The table lists the volume per atom and Fermi velocity of 9 crystals of two elements, calculated with LDA in SIESTA.

```
crystal	structure	volume per atom (Å³)	mean Fermi velocity (×10⁵ m/s)
CoCu2	fluorite	12.6	1.4
Ti2C	R-3m	12.6	3.0
AuW	CsCl type	16.1	3.8
ScCu2	I4/mmm	13.8	5.1
TaIr3	Cu3Au type	14.3	6.3
WP	WC type	14.1	7.0
LiCd	Fd-3m	16.9	10.6
AuSn	NiAs type	22.2	11.7
GeSn	I-4m2	22.6	12.9
```

Where the Fermi velocity was higher, the volume per atom was usually larger too. WP and AuW went against this tendency. WP had the higher Fermi velocity (7.0 ×10⁵ m/s against 3.8 ×10⁵ m/s), yet its volume per atom (14.1 Å³) was smaller than that of AuW (16.1 Å³).